Computed shear modulus, bulk modulus, transverse speed of sound and formation energy of selected crystals that contain phosphorus

For each of 10 crystals that contain phosphorus, the table lists the shear modulus, bulk modulus, transverse speed of sound and formation energy. These are computed values, obtained with PET-MAD-S 1.6 as implemented in UPET 0.3.1.

| crystal | shear modulus (GPa) | bulk modulus (GPa) | transverse speed of sound (km/s) | formation energy (eV/atom) |
|---|---|---|---|---|
| GaB5P6 (P31m) | 126 | 152.11 | 6.1 | -0.3832 |
| NbP (NiAs type) | 112 | 170.67 | 4.2 | -1.0453 |
| Al2AsP (R3m) | 43 | 72.86 | 3.8 | -0.6671 |
| Ca3PCl3 (Pm-3m) | 29 | 41.44 | 3.6 | -2.3283 |
| TaNb3As2P2 (Cm) | 97 | 164.41 | 3.4 | -0.9218 |
| Ga8Sb2As3P3 (Pm) | 41 | 63.87 | 2.9 | -0.3787 |
| Ca3Ag3As2P (P-6) | 41 | 65.69 | 2.7 | -0.8937 |
| In3SbP2 (C222) | 26 | 56.29 | 2.3 | -0.2834 |
| In4SbAsP2 (P-42m) | 25 | 56.63 | 2.2 | -0.3039 |
| GaInBiP (P3m1) | 17 | 44.93 | 1.7 | -0.0409 |

The formation energy ranges from -2.3283 eV/atom for Ca3PCl3 to -0.0409 eV/atom for GaInBiP. On the whole, a higher transverse speed of sound goes together with a lower formation energy in this table. Compare GaB5P6 with Ca3PCl3. The transverse speed of sound of GaB5P6 is higher (6.1 km/s against 3.6 km/s), while its formation energy is higher (-0.3832 eV/atom against -2.3283 eV/atom), contrary to the tendency. Averaged over the 3 crystals that contain indium, the formation energy is -0.2094 eV/atom. The remaining crystals give a mean of -0.9454 eV/atom.